## A table of band gap and effective hole mass for crystals that contain arsenic

For 18 crystals that contain arsenic, the band gap and effective hole mass given below were calculated with LDA in GPAW 26.7.0. All structures were first relaxed with PBE and then used for these calculations.

```
crystal	structure	band gap (eV)	hole mass (mₑ)
Al10SbAsP8	Pm	0.4	0.312
Al3SbAs2	P3m1	0.4	0.207
K4Na4SiGe3As8	C2	0.6	1.343
Al4Sb2AsP	P-42m	0.6	0.187
LiAsSe2	Cc	0.6	0.823
KHfAsCl2	P-6m2	0.6	1.610
Al4SbAsP2	Cm	0.7	0.243
Al4Sb2AsP	Fmm2	0.8	0.353
Al4SbAs2P	Cm	0.8	0.224
Al4Ga2SbAs4P	C222	0.9	0.165
Al2InAs2P	Imm2	0.9	0.165
Al5GaAs5P	Pm	1.2	0.346
Al5GaAsP5	Pmm2	1.3	0.317
Al4As3P	Cc	1.4	0.240
Al4GaAsP4	Cm	1.4	0.286
Al5GaAs2P4	Pm	1.4	0.272
Al3Ga3AsP5	P1	1.4	0.244
Cd2As2O7	C2/m	1.4	1.644
```

Ranked by band gap, the crystals show no orderly sequence in effective hole mass. Of the crystals listed, 14 contain aluminium. Their effective hole mass averages 0.254 mₑ, that of the others 1.355 mₑ. The calculations leave open whether each of these crystals can be made, and several exist only as theoretical structures.